The table lists 12 crystals of two elements together with their densities of states near the Fermi level, as calculated with revTPSS in VASP. The mean atomic mass in the table follows from the formula alone, so no calculation was needed for it.

| crystal | mean atomic mass (u) | DOS within 0.2 eV of the Fermi level (states/eV per atom) |
|---|---|---|
| PtSn (NiAs type) | 157 | 0.4 |
| MnNi3 (Cu3Au type) | 58 | 0.8 |
| In2Au (antifluorite) | 142 | 0.3 |
| Zr2Cu (I4/mmm) | 82 | 0.6 |
| CuSe (zinc blende) | 71 | 0.8 |
| NiAs (NiAs type) | 67 | 0.5 |
| GePb (zinc blende) | 140 | 0.2 |
| TiRh (P4/mmm) | 75 | 1.2 |
| Ge2Sn3 (P4/mbm) | 100 | 0.5 |
| MnSb (NiAs type) | 88 | 0.6 |
| TaW3 (P2/m) | 183 | 0.3 |
| LaCu5 (P6/mmm) | 76 | 0.7 |

As a rough rule here, the higher the mean atomic mass, the lower the density of states near the Fermi level. The trend does not hold for LaCu5 compared with NiAs. With 76 u against 67 u, LaCu5 has the higher mean atomic mass, but its density of states near the Fermi level of 0.7 states/eV per atom is higher than that of NiAs, which is 0.5 states/eV per atom.

The density of states near the Fermi level ranges from 0.2 states/eV per atom for GePb up to 1.2 states/eV per atom for TiRh. The mean atomic mass barely separates TiRh from LaCu5, at 75 u and 76 u, while the density of states near the Fermi level does, at 1.2 states/eV per atom and 0.7 states/eV per atom.